The change in volume per atom and distance to the site's neighbours of point defects in crystals that contain aluminium

This table brings together 13 point defects in crystals that contain aluminium and their change in volume per atom and distance to the site's neighbours. The numbers come from PBE calculations run in VASP 6.6.1.

| crystal | crystal structure | defect | change in volume (%) | mean distance to neighbours (Å) |
|---|---|---|---|---|
| ScAlGaN3 | P3m1 | 16.7% S | 11.1 | 2.38 |
| Al2CuAg | Pmm2 | 25% In | 4.7 | 2.95 |
| Al6C3N2 | R-3m | Cl-doped, cell of 33 atoms | 4.1 | 2.49 |
| Mg2AlGa3O8 | Cm | 6.25% F | 3.0 | 2.17 |
| CaAlSi | P-6m2 | Sn-doped, cell of 24 atoms | 2.4 | 2.58 |
| Al2GaB2N5 | R3m | 6.67% C | 1.2 | 1.53 |
| InAlN2 | Cm | Zn-doped, cell of 36 atoms | 0.9 | 2.08 |
| Al2SbP | Ima2 | As-doped, cell of 32 atoms | 0.8 | 2.52 |
| Ti3Nb3Al2C4 | P-3m1 | 25% Zn | 0.1 | 3.00 |
| AlGa5P2N4 | Cm | 8.33% C | 0.0 | 2.01 |
| Al3Rh | P4/mmm | Zn-doped, cell of 32 atoms | 0.0 | 2.71 |
| AlGa4In2Sb7 | R3m | 4.76% Se | -0.1 | 2.73 |
| GaAlP2 | R3m | 14.3% Si | -1.0 | 2.30 |

We looked for a connection between the distance to the site's neighbours and the change in volume per atom in these data, but there is no clear one.